### Computed Sommerfeld coefficient and maximum lasting d-shell moment of crystals of two elements

The table below lists the Sommerfeld coefficient and maximum lasting d-shell moment of 21 crystals of two elements, calculated with PBEsol+DMFT in w2dynamics. The crystal structures had been relaxed with PBEsol beforehand. The DMFT results are for the paramagnetic state at 600 K. No calculation was needed for the mean atomic mass, which followed from the formula.

```
crystal,structure,mean atomic mass (u),Sommerfeld coefficient γ (mJ/(K²·mol of atoms)),max. lasting moment of a d shell (μB)
Al2Ni,Immm,38,0.7,0.0
Al2Mo5,R-3m,76,1.8,0.1
TiIr,Pmma,120,2.1,0.1
NiPt2,I4/mmm,150,5.6,0.4
MoP,NiAs type,63,1.2,0.1
FeCo5,P-62m,58,11.1,1.4
CoPt,P4/mmm,127,18.0,1.2
NbO2,P4_2/mnm,42,1.4,0.1
FePb,P6/mmm,132,45.0,1.8
Co5Pd3,Amm2,77,29.8,1.4
Mn3B4,Immm,30,9.1,1.2
Co7Pt,Fm-3m,76,14.1,0.9
Ni2Pt,CdI2 type,104,13.0,0.4
MoN,P6_3mc,55,0.9,0.1
FeS,NiAs type,44,4.0,0.5
HfMo2,cubic Laves,123,1.3,0.0
V3N,P-6m2,42,3.6,0.4
Mn3As,Pm-3n,60,12.6,1.3
CoNi5,C2/m,59,23.3,1.3
MnIr5,Cmmm,169,4.7,1.7
NbAs,WC type,84,0.4,0.1
```

In most cases, the crystals with the larger maximum lasting d-shell moment also showed the larger Sommerfeld coefficient. Against the tendency, MnIr5 shows a larger maximum lasting d-shell moment than Co7Pt (1.7 μB vs. 0.9 μB), while its Sommerfeld coefficient is smaller (4.7 mJ/(K²·mol of atoms) vs. 14.1 mJ/(K²·mol of atoms)). A mean Sommerfeld coefficient of 19.3 mJ/(K²·mol of atoms) was found for the 5 crystals that contain cobalt, compared with 6.7 mJ/(K²·mol of atoms) for the remainder. The Sommerfeld coefficient was largest for FePb (45.0 mJ/(K²·mol of atoms)) and smallest for NbAs (0.4 mJ/(K²·mol of atoms)).